Crystals that contain silicon compared by maximum zone-centre phonon frequency without LO shift, mean nearest-neighbour distance and minimum optical phonon frequency

The table lists maximum zone-centre phonon frequency without LO shift, mean nearest-neighbour distance and minimum optical phonon frequency for 8 crystals that contain silicon. All values were calculated with PBEsol in CP2K 2026.2.

```
crystal	structure	max. phonon at Γ, no LO shift (cm⁻¹)	mean nearest-neighbour distance (Å)	min. optical phonon at Γ (cm⁻¹)
TaPtSi	half-Heusler	255.7	2.580	174.48
NiPdSi	half-Heusler	297.4	2.402	217.08
NbCoSi	half-Heusler	337.9	2.421	291.46
Co3RuSi8	Cmmm	383.3	2.310	-74.07
Ni2Pd2Si3Ge	Pm	410.0	2.339	103.05
SiGeSe2S2	C2	508.9	2.220	55.34
Si2GeS6	C222	562.5	2.161	-57.92
SiGe3C2	P3m1	786.5	2.089	-278.64
```

Crystals with a higher maximum zone-centre phonon frequency without LO shift mostly have a smaller mean nearest-neighbour distance. The trend is not strict. NbCoSi goes against this. Its maximum zone-centre phonon frequency without LO shift is higher than that of NiPdSi, 337.9 cm⁻¹ against 297.4 cm⁻¹. Yet its mean nearest-neighbour distance is larger: 2.421 Å against 2.402 Å. Compare the two ends. TaPtSi shows the largest mean nearest-neighbour distance, 2.580 Å. SiGe3C2 shows the smallest mean nearest-neighbour distance, 2.089 Å.

Look at the signs in this table. A negative frequency here stands for an imaginary one. Imaginary frequencies mean the structure is not stable in this form.